This entry covers 12 crystals of space group Cm. Their volume per atom, formation energy and minimum direct gap were calculated with WC, using SIESTA 5.4.2.

| crystal | volume per atom (Å³) | formation energy (eV/atom) | minimum direct gap (eV) |
|---|---|---|---|
| Zr2HfGeO8 | 13.4 | −3.04 | 3.6 |
| Zn5SeS4 | 20.2 | −0.78 | 1.9 |
| Al6SbAs5 | 24.1 | −0.40 | 1.0 |
| MgZnO2 | 12.0 | −2.12 | 2.0 |
| Zn3CdO4 | 12.8 | −1.41 | 0.4 |
| Zn3CdSe4 | 24.3 | −0.58 | 1.1 |
| TaNbN2 | 10.7 | −1.53 | 0.7 |
| Zn4HgSe2S3 | 22.0 | −0.62 | 0.2 |
| Sc2AlGaO6 | 11.0 | −3.09 | 3.8 |
| Si5Ge6Sn | 22.8 | 0.04 | 0.4 |
| AlGa3As3P | 22.6 | −0.38 | 0.9 |
| Al2SiGeO7 | 10.5 | −2.70 | 3.4 |

Crystals with a larger minimum direct gap mostly have a lower formation energy. The tendency has exceptions. Compare Al6SbAs5 with Zn3CdO4. The minimum direct gap of Al6SbAs5 is larger, at 1.0 eV versus 0.4 eV. Its formation energy, at −0.40 eV/atom versus −1.41 eV/atom, is higher all the same. Likewise, Zn3CdSe4 has a larger minimum direct gap than TaNbN2, at 1.1 eV compared with 0.7 eV. Its formation energy of −0.58 eV/atom is nevertheless higher than the −1.53 eV/atom of TaNbN2.